Exercise: electron affinity, minimum direct gap and ionisation energy of films with (11-20) faces that contain sulfur

This exercise uses calculated data for 7 films with (11-20) faces that contain sulfur. The table gives electron affinity, minimum direct gap and ionisation energy, obtained with WC in SIESTA. The geometries used here come from an earlier relaxation with PBE.

| crystal | crystal structure | film | electron affinity (eV) | minimum direct gap (eV) | ionisation energy (eV) |
|---|---|---|---|---|---|
| CdZnS2(11-20) | R3m | 4.0 Å | 3.5 | 2.7 | 6.22 |
| BaPbSeS(11-20) | R3m | 9.0 Å | 1.9 | 2.1 | 3.85 |
| CaBe2CS(11-20) | P3m1 | 6.9 Å | 1.4 | 2.1 | 3.31 |
| Mg3HgSeS3(11-20) | P3m1 | 10.3 Å | 3.7 | 2.0 | 5.74 |
| Sn2Pb3SeS4(11-20) | R3m | 4.2 Å | 3.1 | 1.5 | 4.59 |
| InCuSeS(11-20) | P3m1 | 4.0 Å | 4.0 | 1.1 | 5.19 |
| Ba2ScTaS6(11-20) | R-3 | 14.1 Å | 5.0 | 0.9 | 5.82 |

A tendency appears when we sort by the electron affinity. As the electron affinity becomes larger, the ionisation energy mostly becomes higher. An example against the trend is InCuSeS(11-20) compared with CdZnS2(11-20). With 4.0 eV against 3.5 eV, InCuSeS(11-20) has the larger electron affinity. Its ionisation energy, however, is lower: 5.19 eV against 6.22 eV. For CdZnS2(11-20) the ionisation energy is 6.22 eV, the highest value in the table. For CaBe2CS(11-20) it is 3.31 eV, the lowest value.